Table of volume per atom and band gap for crystals that contain selenium

For 7 crystals that contain selenium the calculated volume per atom and band gap are given below. The calculations used r2SCAN and were run in the unnamed code.

| crystal | structure | volume per atom (Å³) | band gap (eV) |
|---|---|---|---|
| CaSe2 | I4/mmm | 27.6 | 0.60 |
| Sn2TeSe | P4/mmm | 29.8 | 0.00 |
| GaAuSiSe4 | I-4 | 25.0 | 1.50 |
| Zn3CdSeS3 | R3m | 21.7 | 2.00 |
| CuGeAsSe | R3m | 21.7 | 0.00 |
| HgSe | P6_3/mmc | 29.3 | 0.00 |
| SrSeO3 | P2_1/m | 15.3 | 4.23 |

The largest volume per atom in the table belongs to Sn2TeSe (29.8 Å³), the smallest to SrSeO3 (15.3 Å³). There is a tendency for the band gap to go down as the volume per atom goes up, with some exceptions. CaSe2 and CuGeAsSe go against this tendency. CaSe2 has the larger volume per atom (27.6 Å³ against 21.7 Å³), yet its band gap is larger (0.60 eV against 0.00 eV).